### Computed minimum direct gaps for a set of crystals of two elements

Listed below are 13 crystals of two elements with their minimum direct gaps, calculated in FLEUR at the LDA level. Structural relaxation was done in advance, with PBE. The mean atomic mass follows from the chemical formula and is not a result of the calculations.

```
crystal           minimum direct gap (eV)  mean atomic mass (u)
CdSe (wurtzite)                      0.28                  95.7
Ge3N4 (Fd-3m)                        1.89                  39.1
CsH (CsCl type)                      2.49                  67.0
AlN (wurtzite)                       4.07                  20.5
HfO2 (P2_1/c)                        3.97                  70.2
LaCl3 (P6_3/m)                       3.72                  61.3
InP (wurtzite)                       0.27                  72.9
SiO2 (rutile)                        5.08                  20.0
SiGe (Ama2)                          0.30                  50.4
CaF2 (fluorite)                      6.99                  26.0
La2O3 (P-3m1)                        3.82                  65.2
NaCl (rock salt)                     4.60                  29.2
TiO2 (rutile)                        1.76                  26.6
```

The minimum direct gap is largest for CaF2, at 6.99 eV, and smallest for InP, at 0.27 eV. Across the table, the minimum direct gap mostly decreases as the mean atomic mass increases. The tendency does not hold for HfO2 compared with TiO2. Although the mean atomic mass of HfO2 is higher, at 70.2 u against 26.6 u, its minimum direct gap of 3.97 eV is larger than the 1.76 eV of TiO2. CsH and SiGe form another exception. Of the two, CsH has the higher mean atomic mass, 67.0 u against 50.4 u, but its minimum direct gap of 2.49 eV is larger than the 0.30 eV of SiGe.